**Crystals that contain zirconium: longitudinal speed of sound, elastic constant C12 and elastic constant C33**

For 12 crystals that contain zirconium, the longitudinal speed of sound, elastic constant C12 and elastic constant C33 given below were obtained from PET-OMAD-S calculations carried out in UPET 0.3.1.

```
crystal     structure  longitudinal speed of sound (km/s)  C12 (GPa)  C33 (GPa)
ZrTiVN3          I4mm                                 8.2        217     484.59
ZrTi2CN2       I4/mmm                                 8.7        175     581.99
Zr2AlRh4Bi       R-3m                                 4.3        147     168.38
Zr2Al3Ga3       I-4m2                                 5.7         56     177.04
ZrTaAl2        P4/mmm                                 5.3         58     193.79
ZrHf3Al2C2       P3m1                                 5.2         69     228.07
Zr3HfN4         P-6m2                                 6.9        146     453.05
ZrW2MoN4         P3m1                                 7.1        186     672.51
Zr3Nb2N5         R-3m                                 7.4        143     367.83
Zr3Hf2NbN6       P3m1                                 6.7        154     456.57
Zr3Hf2N5         R-3m                                 6.6        139     378.95
ZrHf2CN2         P3m1                                 6.2        130     398.59
```

The longitudinal speed of sound ranges from 4.3 km/s for Zr2AlRh4Bi to 8.7 km/s for ZrTi2CN2. Longitudinal speed of sound and elastic constant C33 are positively correlated in this set: crystals whose longitudinal speed of sound is higher mostly have a higher elastic constant C33. The trend does not hold for Zr3Nb2N5 and Zr3Hf2NbN6. Although the longitudinal speed of sound of Zr3Nb2N5, 7.4 km/s, is higher than that of Zr3Hf2NbN6, 6.7 km/s, the elastic constant C33 of Zr3Nb2N5 (367.83 GPa) is lower than that of Zr3Hf2NbN6 (456.57 GPa). Among the entries, 4 crystals contain aluminium. Their mean longitudinal speed of sound is 5.1 km/s, against 7.2 km/s for the rest of the table.